**Density of states near the Fermi level and maximum atomic spin moment for a set of point defects in crystals that contain iron**

The following 10 point defects in crystals that contain iron are listed with their density of states near the Fermi level and maximum atomic spin moment, as calculated with HSE06 in the unnamed program. All structures used here had previously been relaxed with r2SCAN.

```
crystal  crystal structure                                       defect  DOS within 0.4 eV of the Fermi level (states/eV per atom)  max. spin moment of an atom (μB)
BaFeO3            P6_3/mmc                   Co-doped, cell of 30 atoms                                                       0.01                             4.050
Fe5SiB2             I4/mcm                   Co-doped, cell of 32 atoms                                                       0.28                             2.877
Fe6Ge2B              P-62m                   Si-doped, cell of 27 atoms                                                       0.31                             2.830
FePt3               P4/mmm                   Ag-doped, cell of 32 atoms                                                       0.44                             3.900
Fe                     fcc  middle pair of Al dopants, cell of 27 atoms                                                       0.49                             3.150
FeNi3           Cu3Au type                   Zr-doped, cell of 32 atoms                                                       0.22                             3.559
Fe2B                I4/mcm                    C-doped, cell of 24 atoms                                                       0.30                             2.900
AlFeCo2            Heusler                   Ga-doped, cell of 32 atoms                                                       0.43                             3.168
GaFe3             P6_3/mmc                   Co-doped, cell of 24 atoms                                                       0.37                             3.015
ZrFe4P2           P4_2/mnm                 Fe vacancy, cell of 27 atoms                                                       0.34                             2.963
```

The density of states near the Fermi level ranges from 0.01 states/eV per atom for Co-doped BaFeO3 to 0.49 states/eV per atom for Fe (middle pair of Al dopants). No consistent pattern links the density of states near the Fermi level to the maximum atomic spin moment in these data.